### Table of formation energy and elastic constant C44 for crystals that contain niobium

The table lists the formation energy and elastic constant C44 of 7 crystals that contain niobium, calculated with PET-OMat-S in UPET 0.3.1.

```
crystal	formation energy (eV/atom)	C44 (GPa)
Ti4NbCrN6 (P-3m1)	-1.42	157.71
HfTa2Nb2N5 (R-3m)	-1.09	152.01
TiNb2CN2 (I4mm)	-1.06	113.83
NbGaPt (half-Heusler)	-0.59	74.19
Ta2NbC3 (P-62c)	-0.15	121.69
Nb2Cu3 (P4/nmm)	0.07	78.50
NbCu (CsCl type)	0.20	61.49
```

- In most cases, the higher the formation energy, the lower the elastic constant C44.
- Compared with TiNb2CN2, Ta2NbC3 has a higher formation energy (-0.15 eV/atom versus -1.06 eV/atom) and yet a higher elastic constant C44 (121.69 GPa versus 113.83 GPa).
- The highest formation energy in the table belongs to NbCu (0.20 eV/atom), the lowest formation energy to Ti4NbCrN6 (-1.42 eV/atom).